We start from a table of 7 crystals with the half-Heusler structure. For each one it gives the shear modulus, effective electron mass and bulk modulus, as calculated with WC in GPAW 26.7.0.

| crystal | shear modulus (GPa) | electron mass (mₑ) | bulk modulus (GPa) |
|---|---|---|---|
| ScPdAs | 42.59 | 0.582 | 119.8 |
| TiInAu | 45.65 | 0.550 | 120.3 |
| HfInAu | 57.28 | 0.300 | 127.6 |
| ScPdP | 42.32 | 0.602 | 130.1 |
| HfNiGe | 88.83 | 0.615 | 158.4 |
| ZrCoAs | 88.51 | 2.338 | 166.8 |
| ZrCoP | 89.53 | 2.602 | 182.4 |

In this set, no crystal has an effective electron mass above that of ZrCoP (2.602 mₑ), and none has one below that of HfInAu (0.300 mₑ). On the whole, a higher bulk modulus goes with a larger effective electron mass in this table. A case that runs against it is HfInAu, whose bulk modulus of 127.6 GPa exceeds the 119.8 GPa of ScPdAs, while its effective electron mass of 0.300 mₑ is smaller than the value for ScPdAs, 0.582 mₑ.